The table below lists the longitudinal speed of sound, Young's modulus and lattice parameter a of 7 crystals of space group P-43m. All values were calculated with PBE+D3 in SIESTA 5.4.2.

| crystal | longitudinal speed of sound (km/s) | Young's modulus (GPa) | a (Å) |
|---|---|---|---|
| Ga4AsP3 | 5.78 | 122.6 | 5.561 |
| Ga4As3P | 5.23 | 111.3 | 5.678 |
| Al3GaSb4 | 4.62 | 77.8 | 6.203 |
| Mg4TeSe3 | 4.35 | 39.1 | 6.078 |
| AlGa3Sb4 | 4.28 | 76.7 | 6.199 |
| Zn4TeSe3 | 4.14 | 62.5 | 5.772 |
| Cd4TeSe3 | 3.28 | 26.5 | 6.196 |

Crystals with a higher longitudinal speed of sound tended to have a higher Young's modulus as well. This did not hold for Mg4TeSe3 and AlGa3Sb4. The longitudinal speed of sound of Mg4TeSe3 was higher, 4.35 km/s against 4.28 km/s, yet its Young's modulus was lower, 39.1 GPa against 76.7 GPa. Of all the crystals in the table, Ga4AsP3 had the highest Young's modulus (122.6 GPa), and Cd4TeSe3 had the lowest Young's modulus (26.5 GPa).